# Young's modulus, formation energy and elastic constant C33 of crystals that contain lanthanum

This update covers 12 crystals that contain lanthanum, with the Young's modulus, formation energy and elastic constant C33 of each calculated with PBEsol in the unnamed code.

\begin{tabular}{lrrrr}
\hline
crystal & structure & Young's modulus (GPa) & formation energy (eV/atom) & C33 (GPa) \\
\hline
LaCd2Ru2B & P4/mmm & 165 & -0.1353 & 190.84 \\
ThLaAg4 & P6/mmm & 74 & -0.2120 & 73.77 \\
LiLaIn6 & P4/mmm & 59 & -0.3231 & 70.95 \\
La2CuAu & P4/mmm & 53 & -0.4013 & 74.06 \\
ThLaIr6B4 & P6/mmm & 308 & -0.6822 & 288.45 \\
LaPd2Si3 & P6/mmm & 104 & -0.7151 & 251.06 \\
La3Sb2S & P-3m1 & 90 & -1.5567 & 90.38 \\
La2MnCdO6 & R-3 & 97 & -2.5366 & 224.60 \\
LaSc2RuO6 & R3 & 116 & -2.7513 & 199.72 \\
LaTaSi2O8 & I-4m2 & 191 & -2.9140 & 452.25 \\
LaYAl2O6 & P-3m1 & 169 & -3.2034 & 269.36 \\
LaLuSc2O6 & R3 & 187 & -3.5715 & 182.94 \\
\hline
\end{tabular}

On the whole, the elastic constant C33 follows the Young's modulus upward, although some crystals may not fit the trend. LaLuSc2O6 and LaPd2Si3 go against this. The Young's modulus of LaLuSc2O6 is higher (187 GPa versus 104 GPa), but its elastic constant C33, 182.94 GPa, is lower than the 251.06 GPa of LaPd2Si3. ThLaIr6B4 comes out on top for Young's modulus with 308 GPa, while La2CuAu sits at the bottom with 53 GPa.